For 7 crystals of space group I-42d, the elastic constant C44, Debye temperature, formation energy and lattice parameter c were calculated with WC, using SIESTA. The results are given in the following table.

| crystal | C44 (GPa) | elastic Debye temperature (K) | formation energy (eV/atom) | c (Å) |
|---|---|---|---|---|
| AlAgTe2 | 20 | 183.2 | -0.2481 | 12.11 |
| InAgS2 | 20 | 198.3 | -0.4805 | 11.40 |
| CdSnSb2 | 23 | 179.8 | 0.0367 | 13.00 |
| GaAgTe2 | 21 | 174.3 | -0.1551 | 12.19 |
| MgSiAs2 | 40 | 317.1 | -0.3070 | 10.68 |
| ZnSnSb2 | 29 | 211.9 | 0.0609 | 12.76 |
| GaCuSe2 | 34 | 255.5 | -0.4104 | 11.21 |

As a tendency, the crystals whose Debye temperature is higher also show a higher elastic constant C44. Against the tendency, InAgS2 shows a higher Debye temperature than CdSnSb2 (198.3 K against 179.8 K) together with a lower elastic constant C44 (20 GPa against 23 GPa). A mean elastic constant C44 of 20 GPa is found for the 3 crystals that contain silver, and one of 32 GPa for the others.